We start with 12 crystals of space group P-4m2. Their density and volume per atom were calculated with PBE in the unnamed plane-wave code, and the table shows the results. The column with the mean atomic mass follows from the formula alone, not from the calculations.

| crystal | density (g/cm³) | volume per atom (Å³) | mean atomic mass (u) |
|---|---|---|---|
| Be3CdSe4 | 4.73 | 20.0 | 57 |
| Zn2InO | 6.15 | 17.7 | 65 |
| In2S | 5.14 | 28.2 | 87 |
| AgBr2 | 4.43 | 33.5 | 89 |
| Be3CdS4 | 3.27 | 17.0 | 33 |
| Be3CdTe4 | 5.25 | 25.7 | 81 |
| C | 2.63 | 7.6 | 12 |
| Be3CdO4 | 4.76 | 8.9 | 25 |
| Be3Se4 | 4.07 | 20.0 | 49 |
| GaB3As4 | 5.20 | 16.0 | 50 |
| AlIn5Sb6 | 5.21 | 35.4 | 111 |
| K2TaO3 | 3.50 | 24.3 | 51 |

Of all the crystals in the table, AlIn5Sb6 has the largest volume per atom, at 35.4 Å³, and C the smallest volume per atom, at 7.6 Å³. A larger volume per atom and a higher mean atomic mass tend to go together in these crystals, even if not every crystal fits the pattern. Not every pair follows this pattern. Compare K2TaO3 and Zn2InO: K2TaO3 has the larger volume per atom, 24.3 Å³ to 17.7 Å³, and still its mean atomic mass, 51 u, is lower than the 65 u of Zn2InO. Taking the mean volume per atom of the 3 crystals that contain indium gives 27.1 Å³, and the same mean for all the others gives 19.2 Å³. In the series Be3CdO4 8.9 Å³, Be3CdS4 17.0 Å³, Be3CdSe4 20.0 Å³, Be3CdTe4 25.7 Å³, only one element changes, moving down its group of the periodic table, and the volume per atom increases each time.